This table gathers calculated values of the elastic constant C13 and Young's modulus for 15 crystals of space group P3m1. All of them come from PBEsol calculations run in the unnamed plane-wave code.

| crystal | C13 (GPa) | Young's modulus (GPa) |
|---|---|---|
| LiCuIBr | 17.97 | 24.16 |
| MgZn5Te5S | 29.64 | 52.82 |
| Si3Ge3Sn2 | 30.35 | 94.91 |
| Zn8Se3S5 | 43.36 | 83.92 |
| AlGaBP3 | 52.11 | 149.78 |
| AlIn5As3N3 | 52.45 | 83.83 |
| In2AuP3 | 52.66 | 36.85 |
| SiSnC2 | 61.74 | 286.07 |
| Y3Sc2InP6 | 64.75 | 128.21 |
| CaMgZnO3 | 68.78 | 57.66 |
| Y3Sc2InN6 | 94.74 | 290.57 |
| TiAl2Rh | 100.69 | 154.28 |
| ZrNbSi | 103.73 | 94.48 |
| Ta3VCN3 | 144.10 | 549.92 |
| HfNbMo2N4 | 204.95 | 385.64 |

For most pairs of crystals in the table, the one whose elastic constant C13 is higher also has the higher Young's modulus. One exception is CaMgZnO3 compared with AlGaBP3. Although the elastic constant C13 of CaMgZnO3 is higher, at 68.78 GPa against 52.11 GPa, its Young's modulus of 57.66 GPa is lower than the 149.78 GPa of AlGaBP3. Likewise, ZrNbSi has a higher elastic constant C13 than SiSnC2 (103.73 GPa against 61.74 GPa), and still the Young's modulus of ZrNbSi is lower, with 94.48 GPa compared with 286.07 GPa. The 4 crystals that contain nitrogen have a mean elastic constant C13 of 124.06 GPa, while the remaining crystals average 56.89 GPa. The highest elastic constant C13 in this set belongs to HfNbMo2N4 (204.95 GPa), and the lowest elastic constant C13 belongs to LiCuIBr (17.97 GPa).